Calculated density of states at the Fermi level, longitudinal speed of sound and transverse speed of sound for crystals with the rock-salt structure

Below are calculated density of states at the Fermi level, longitudinal speed of sound and transverse speed of sound for 10 crystals with the rock-salt structure. Method: r2SCAN, program: VASP.

```json
[
  {"crystal": "CdTe", "DOS at the Fermi level (states/eV per atom)": 0.400, "longitudinal speed of sound (km/s)": 3.446, "transverse speed of sound (km/s)": 1.781},
  {"crystal": "CuO", "DOS at the Fermi level (states/eV per atom)": 0.717, "longitudinal speed of sound (km/s)": 6.012, "transverse speed of sound (km/s)": 2.399},
  {"crystal": "ScSb", "DOS at the Fermi level (states/eV per atom)": 0.144, "longitudinal speed of sound (km/s)": 4.821, "transverse speed of sound (km/s)": 2.770},
  {"crystal": "ScAs", "DOS at the Fermi level (states/eV per atom)": 0.107, "longitudinal speed of sound (km/s)": 5.961, "transverse speed of sound (km/s)": 3.530},
  {"crystal": "HfC", "DOS at the Fermi level (states/eV per atom)": 0.122, "longitudinal speed of sound (km/s)": 6.388, "transverse speed of sound (km/s)": 3.958},
  {"crystal": "TaC", "DOS at the Fermi level (states/eV per atom)": 0.308, "longitudinal speed of sound (km/s)": 6.690, "transverse speed of sound (km/s)": 3.977},
  {"crystal": "ZrC", "DOS at the Fermi level (states/eV per atom)": 0.134, "longitudinal speed of sound (km/s)": 8.380, "transverse speed of sound (km/s)": 5.123},
  {"crystal": "TiN", "DOS at the Fermi level (states/eV per atom)": 0.415, "longitudinal speed of sound (km/s)": 10.307, "transverse speed of sound (km/s)": 6.156},
  {"crystal": "TiC", "DOS at the Fermi level (states/eV per atom)": 0.132, "longitudinal speed of sound (km/s)": 10.311, "transverse speed of sound (km/s)": 6.265},
  {"crystal": "VC", "DOS at the Fermi level (states/eV per atom)": 0.544, "longitudinal speed of sound (km/s)": 10.385, "transverse speed of sound (km/s)": 6.271}
]
```

Longitudinal speed of sound and transverse speed of sound tend to move together here. The crystals with a higher longitudinal speed of sound mostly show a higher transverse speed of sound. CuO and ScSb go against this. CuO has the higher longitudinal speed of sound of the two (6.012 km/s against 4.821 km/s), yet its transverse speed of sound is lower: 2.399 km/s against 2.770 km/s.